# Elastic constant C11, elastic constant C12 and Debye temperature of crystals that contain selenium

For 10 crystals that contain selenium, I computed the elastic constant C11, elastic constant C12 and Debye temperature with LAMMPS 22 Jul 2025 at the Stillinger-Weber level, and the results are collected in the following table.

| crystal | structure | C11 (GPa) | C12 (GPa) | elastic Debye temperature (K) |
|---|---|---|---|---|
| Hg3Te2Se | P3m1 | 67.9 | 35 | 146 |
| HgSe | zinc blende | 70.5 | 42 | 166 |
| Cd4TeSe3 | P3m1 | 85.3 | 32 | 232 |
| Hg2SeS | P-4m2 | 90.5 | 39 | 183 |
| Zn3HgSe4 | P-4m2 | 101.0 | 38 | 231 |
| Zn3HgSe4 | P3m1 | 104.3 | 47 | 234 |
| Cd2SeS | P3m1 | 107.1 | 34 | 289 |
| ZnCd2Se3 | P3m1 | 107.9 | 40 | 259 |
| Zn6CdTe4Se3 | R3m | 108.6 | 51 | 239 |
| Zn6SeS5 | P-4m2 | 114.5 | 58 | 297 |

Zn6SeS5 has the highest Debye temperature in the table, at 297 K, while Hg3Te2Se has the lowest, at 146 K. Where one crystal has a higher elastic constant C11 than another, its Debye temperature is in most cases higher too. Compared with Cd2SeS, Zn6CdTe4Se3 has a higher elastic constant C11, 108.6 GPa against 107.1 GPa. Its Debye temperature, however, is lower: 239 K for Zn6CdTe4Se3 and 289 K for Cd2SeS. Of the crystals in the table, 5 contain mercury. Their mean Debye temperature is 192 K, compared with 263 K for the remaining ones.